Computed density of states near the Fermi level and work function for a set of films with (100) faces

The table lists the density of states near the Fermi level and work function of 10 films with (100) faces, calculated with optB88-vdW in CP2K. These calculations were performed on structures previously relaxed with PBEsol.

```
crystal	crystal structure	film	DOS within 0.2 eV of the Fermi level (states/eV per atom)	work function (eV)
PtSi(100)	Pnma	11.2 Å	0.27	5.173
WMoSi4(100)	C2/m	7.8 Å	0.47	4.600
La3Sc(100)	Imm2	3.6 Å	2.73	2.810
La2CuO4(100)	I4/mmm	4.0 Å	0.22	4.654
TiMoN(100)	Imma	4.1 Å	0.96	3.633
Ti2CN(100)	Pmmn	9.0 Å	0.43	3.901
TiSi2(100)	Cmcm	7.0 Å	0.59	4.397
In2Te(100)	C2/m	12.9 Å	0.35	4.535
TaNbAsP(100)	Imm2	5.0 Å	0.72	4.920
ZrHfTi2N2(100)	Cmmm	10.4 Å	0.66	3.672
```

When the crystals were compared pairwise, the one with the larger work function usually had the lower density of states near the Fermi level. An exception was TaNbAsP(100), whose work function of 4.920 eV exceeded the 3.901 eV of Ti2CN(100), while its density of states near the Fermi level of 0.72 states/eV per atom was higher than the 0.43 states/eV per atom of Ti2CN(100). The density of states near the Fermi level was highest for La3Sc(100) (2.73 states/eV per atom) and lowest for La2CuO4(100) (0.22 states/eV per atom).